This file holds net spin moment per atom, density of states near the Fermi level and degree of spin polarisation near the Fermi level for 6 crystals that contain oxygen. The values come from r2SCAN calculations run in VASP 6.6.1. The crystal structures were relaxed with PBE before these calculations. The mean atomic mass is given by the formula of each crystal. It is not a result of the calculations.

<table>
<tr><th>crystal</th><th>net moment per atom (μB)</th><th>DOS within 0.2 eV of the Fermi level (states/eV per atom)</th><th>mean atomic mass (u)</th><th>degree of spin polarisation (%)</th></tr>
<tr><td>ZnCuSn2O6 (R3)</td><td>0.1</td><td>0.456</td><td>46.23</td><td>99.92</td></tr>
<tr><td>ScNiAu2O4 (P-3m1)</td><td>0.1</td><td>0.341</td><td>70.20</td><td>80.99</td></tr>
<tr><td>WMoO5 (Amm2)</td><td>0.2</td><td>0.208</td><td>51.40</td><td>24.10</td></tr>
<tr><td>MgOsO3 (R-3)</td><td>0.2</td><td>0.405</td><td>52.51</td><td>81.42</td></tr>
<tr><td>MnBO3 (R-3c)</td><td>0.8</td><td>0.228</td><td>22.75</td><td>100.00</td></tr>
<tr><td>MnO (rock salt)</td><td>2.5</td><td>0.044</td><td>35.47</td><td>41.72</td></tr>
</table>

Sorting by net spin moment per atom roughly reverses the order by density of states near the Fermi level. Crystals with a larger net spin moment per atom mostly have a lower density of states near the Fermi level. MgOsO3 is an exception. Its net spin moment per atom is larger than that of ScNiAu2O4 (0.2 μB against 0.1 μB). Yet its density of states near the Fermi level is higher: 0.405 states/eV per atom against 0.341 states/eV per atom.